Using HSE06 in the unnamed code, we calculated the volume per atom, density of states near the Fermi level and density of 8 crystals that contain nickel, and the results are listed below. The mean atomic mass is not a calculated result. It follows directly from the formula.

| crystal | volume per atom (Å³) | DOS within 0.2 eV of the Fermi level (states/eV per atom) | density (g/cm³) | mean atomic mass (u) |
|---|---|---|---|---|
| Al3NiRu2 (P4/mmm) | 12.773 | 0.295 | 7.4 | 56.96 |
| NiPtGe2 (Pmc2_1) | 14.702 | 0.195 | 11.3 | 99.76 |
| ZrNi2Sb (P6_3/mmc) | 15.643 | 0.475 | 8.8 | 82.59 |
| CoNiPd4Sn2 (Pmmm) | 15.205 | 0.262 | 10.7 | 97.59 |
| In2Ni (P4/mmm) | 19.511 | 0.392 | 8.2 | 96.11 |
| NiGe (P6/mmm) | 13.811 | 0.451 | 7.9 | 65.66 |
| Al3NiCuPt (P4mm) | 13.151 | 0.244 | 8.4 | 66.38 |
| FeNi3 (Cu3Au type) | 11.261 | 0.171 | 8.5 | 57.98 |

For volume per atom, the extremes are In2Ni (19.511 Å³), with the largest value, and FeNi3 (11.261 Å³), with the smallest value. In most cases, the crystals with a higher mean atomic mass also show a larger volume per atom. Counterexample: NiPtGe2, mean atomic mass 99.76 u, volume per atom 14.702 Å³, against ZrNi2Sb, mean atomic mass 82.59 u, volume per atom 15.643 Å³. The mean atomic mass is higher for NiPtGe2, the volume per atom smaller.